Data on band gaps for crystals of space group I-4

Using GPAW with PBEsol, we calculated the band gaps of 16 crystals of space group I-4, and the results are collected in the table. Only the formula is needed for the mean atomic mass, so it is not a result of the calculations. Usually, PBEsol gives band gaps smaller than those measured.

```
crystal	band gap (eV)	mean atomic mass (u)
B2AsPO8	4.9	21.29
BaCaGe2H4O8	4.2	28.42
TiSiO4	4.1	23.32
BaCaZrHfO6	3.9	54.31
HfSi2SnO8	3.0	40.11
YNbGe2O8	2.9	37.92
Na2AlBSe4	2.5	49.96
Mg4HgTe5	1.7	93.58
GaInCdSe4	1.1	87.55
ZnGa2Te4	0.9	102.18
AlInHgSe4	0.9	94.04
AlCuSn2P4	0.6	56.48
AlInAg2Se4	0.4	84.18
CdCu2SiSe4	0.4	72.93
VZn2BAs4	0.0	61.52
MgHgSn2As4	0.0	95.25
```

Of the entries, 6 contain oxygen. Their mean band gap is 3.8 eV, against 0.8 eV for the remainder. As a rule, though not always, the entries with a larger band gap show a lower mean atomic mass.

ZnGa2Te4 and VZn2BAs4 run against this tendency: ZnGa2Te4 has the larger band gap of the two (0.9 eV against 0.0 eV), yet its mean atomic mass is higher (102.18 u against 61.52 u). The comparison of Mg4HgTe5 with AlCuSn2P4 runs against the tendency too: band gap is 1.7 eV for Mg4HgTe5 and 0.6 eV for AlCuSn2P4, so Mg4HgTe5 has the larger band gap, but mean atomic mass is 93.58 u for Mg4HgTe5 and 56.48 u for AlCuSn2P4, which makes it higher for Mg4HgTe5.